Calculated Poisson's ratio, basal-plane Drude plasma energy and elastic constant C44 of crystals that contain silver

For 9 crystals that contain silver, the Poisson's ratio, basal-plane Drude plasma energy and elastic constant C44 given here were calculated with PBEsol, using VASP.

\begin{tabular}{lrrrr}
\hline
crystal & structure & Poisson's ratio & basal-plane Drude plasma energy (eV) & C44 (GPa) \\
\hline
AlCuAg2 & P3m1 & 0.357 & 7.28 & 38.3 \\
AlNiAg & I4mm & 0.349 & 7.00 & 84.5 \\
NiCu2Ag & P4mm & 0.370 & 5.86 & 93.6 \\
In2Ni3Ag & P6/mmm & 0.346 & 4.15 & 40.9 \\
In2CuAg & P-3m1 & 0.422 & 8.75 & 33.7 \\
AgMo3 & P4/mmm & 0.348 & 5.57 & 103.0 \\
Ag2AuSn & P-3m1 & 0.395 & 8.77 & 29.3 \\
Al3NiAg2 & P4/mmm & 0.352 & 6.47 & 61.8 \\
CuAgGe2 & P-3m1 & 0.364 & 8.22 & 34.5 \\
\hline
\end{tabular}

At 8.77 eV, the basal-plane Drude plasma energy of Ag2AuSn is the highest listed here. The lowest value, 4.15 eV, is that of In2Ni3Ag. The basal-plane Drude plasma energy and the elastic constant C44 tend to move in opposite directions: a higher basal-plane Drude plasma energy usually comes with a lower elastic constant C44. Not every pair follows the pattern. For AlNiAg and In2Ni3Ag, the basal-plane Drude plasma energies are 7.00 eV and 4.15 eV, so AlNiAg has the higher basal-plane Drude plasma energy, yet the elastic constants C44 are 84.5 GPa and 40.9 GPa, and the elastic constant C44 of AlNiAg is the higher one. Among the 4 crystals that contain nickel, the basal-plane Drude plasma energy averages 5.87 eV, while the others average 7.72 eV.